For 10 crystals that contain copper, I calculated the net spin moment per atom and degree of spin polarisation near the Fermi level with PBE in the unnamed plane-wave code, and the results are in the table below. Relaxation of the structures was done earlier, with PBEsol. The average atomic mass column needs no calculation beyond the formula itself.

| crystal | net moment per atom (μB) | mean atomic mass (u) | degree of spin polarisation (%) |
|---|---|---|---|
| MnCuTe2 (P4/mmm) | 1.02 | 93.4 | 7.8 |
| TiCo2Cu (P3m1) | 0.75 | 57.3 | 29.2 |
| HfCo2Cu (P3m1) | 0.82 | 90.0 | 42.2 |
| CoNi2Cu4Pt (P4/mmm) | 0.33 | 78.2 | 61.9 |
| Mn3Cu2PtSb3 (P3m1) | 1.43 | 94.7 | 11.4 |
| TaCo2Cu (P3m1) | 0.73 | 90.6 | 47.0 |
| FeCu (R-3m) | 1.18 | 59.7 | 41.4 |
| NbCo2Cu (P3m1) | 0.75 | 68.6 | 47.6 |
| CrCuTe2 (P4/mmm) | 0.89 | 92.7 | 40.2 |
| Co2CuW (P3m1) | 0.61 | 91.3 | 43.0 |

Crystals with a higher degree of spin polarisation near the Fermi level mostly have a smaller net spin moment per atom, though not in every case. Compare FeCu with TiCo2Cu. The degree of spin polarisation near the Fermi level of FeCu is higher (41.4 % against 29.2 %), and still its net spin moment per atom of 1.18 μB is larger than that of TiCo2Cu, which is 0.75 μB. NbCo2Cu and Co2CuW are another exception: NbCo2Cu has the higher degree of spin polarisation near the Fermi level (47.6 % against 43.0 %), yet its net spin moment per atom is larger than that of Co2CuW (0.75 μB against 0.61 μB). Averaged over the 6 crystals that contain cobalt, the net spin moment per atom comes to 0.67 μB. For the rest it is 1.13 μB. In terms of net spin moment per atom, the range runs from 0.33 μB for CoNi2Cu4Pt up to 1.43 μB for Mn3Cu2PtSb3.